## Table of band gaps for crystals that contain oxygen

For 11 crystals that contain oxygen I computed band gaps at the PBEsol level in CP2K 2026.2. The table gives the values. The crystal structures were relaxed beforehand with HSE06. The mean atomic mass is given by the formula and was not part of the calculations.

| crystal | band gap (eV) | mean atomic mass (u) |
|---|---|---|
| Cd4SiSnO8 (P2/m) | 0.5 | 51.74 |
| Cd4SiGeO8 (P2/m) | 0.7 | 48.45 |
| Zn2GeSnO6 (R3) | 1.8 | 41.81 |
| Ba4CdO5 (I4/m) | 1.9 | 74.17 |
| Ba4SrO5 (I4/m) | 2.0 | 71.69 |
| Ba4CaO5 (I4/m) | 2.0 | 66.94 |
| Zn4SiGe3O12 (R3) | 2.1 | 34.97 |
| Ba4MgO5 (I4/m) | 2.1 | 65.36 |
| HfZn2SnO6 (R3) | 2.4 | 52.40 |
| Ba3Zr2TiO9 (P-3m1) | 2.5 | 52.42 |
| LaTaO4 (Cmc2_1) | 3.5 | 63.98 |

Of all the crystals, LaTaO4 has the largest band gap, at 3.5 eV, and Cd4SiSnO8 has the smallest, at 0.5 eV. Within this set, the mean atomic mass does not follow the band gap in any recognizable manner. Among the entries, 3 crystals contain cadmium. Their mean band gap comes to 1.0 eV, while the remaining crystals give 2.3 eV.

Band gaps calculated with PBEsol are usually smaller than measured ones.